We calculated the effective electron mass, effective hole mass and minimum direct gap of 8 crystals of three elements with PBE+D3, running the calculations in VASP. The table gathers the results. The geometry of each crystal comes from an earlier relaxation with PBEsol, a separate method. The mean atomic mass was not calculated in the usual sense. You can get it from the formula alone.

```
crystal            electron mass (mₑ)  mean atomic mass (u)  hole mass (mₑ)  minimum direct gap (eV)
Rb4HCl3 (P4/mmm)                0.513                 56.15            1.93                    3.599
BaCaF4 (R-3m)                   0.507                 42.23            3.53                    6.785
Sr3NCl3 (Pm-3m)                 0.432                 54.75            0.54                    1.146
K2Na3Cl5 (I4/mmm)               0.429                 32.44            2.18                    4.973
Sr3PCl3 (Pm-3m)                 0.420                 57.17            0.41                    1.548
Sr3AsCl3 (Pm-3m)                0.413                 63.45            0.37                    1.550
SnPI (Cm)                       0.233                 92.19            0.63                    0.569
CsPbI3 (I4/mcm)                 0.179                144.16            0.20                    1.405
```

Start by finding the ends of the range. BaCaF4 has the largest minimum direct gap in the table, 6.785 eV, and SnPI has the smallest minimum direct gap, 0.569 eV. There is a tendency here, though not a strict law. A higher mean atomic mass generally goes with a smaller minimum direct gap. Not every pair follows this rule. Sr3AsCl3 has a higher mean atomic mass than Sr3NCl3 (63.45 u against 54.75 u), yet its minimum direct gap is larger: 1.550 eV against 1.146 eV. In Sr3NCl3 1.146 eV, Sr3PCl3 1.548 eV, Sr3AsCl3 1.550 eV, a single element is replaced by the next one down its group each time, and the minimum direct gap goes up with each replacement. The 3 crystals that contain strontium have a mean minimum direct gap of 1.415 eV. For the others the mean is 3.466 eV.